Surface energy and mean nearest-neighbour distance of films with (110) faces

The table below lists the surface energy and mean nearest-neighbour distance of 13 films with (110) faces, all calculated with MEAM in LAMMPS.

\begin{tabular}{lrrrr}
\hline
crystal & crystal structure & film & surface energy (J/m²) & mean nearest-neighbour distance (Å) \\
\hline
Al7Co(110) & P2/m & 7.2 Å & 0.8 & 2.61 \\
NiCu3(110) & Pmmm & 4.2 Å & 1.2 & 2.45 \\
Al2CoNi(110) & P4/mmm & 6.0 Å & 1.5 & 2.42 \\
MnCo(110) & CsCl type & 7.9 Å & 1.7 & 2.43 \\
NiPd(110) & P4/mmm & 11.3 Å & 1.7 & 2.60 \\
Pd(110) & fcc & 11.0 Å & 1.7 & 2.68 \\
Fe3Co2Ni(110) & P4/mmm & 4.1 Å & 2.1 & 2.41 \\
Ni(110) & fcc & 6.2 Å & 2.2 & 2.44 \\
Ti(110) & fcc & 10.0 Å & 2.3 & 2.83 \\
TiN(110) & rock salt & 4.5 Å & 2.6 & 2.09 \\
AlN(110) & rock salt & 15.7 Å & 2.7 & 2.01 \\
TiCo(110) & CsCl type & 12.5 Å & 2.8 & 2.50 \\
Mo(110) & bcc & 8.8 Å & 2.8 & 2.73 \\
\hline
\end{tabular}

The mean nearest-neighbour distance of Al7Co(110) (2.61 Å) is close to that of NiPd(110) (2.60 Å). Their surface energy, however, differs clearly, 0.8 J/m² against 1.7 J/m². The mean nearest-neighbour distance and the surface energy do not appear to be related in any clear way for these crystals.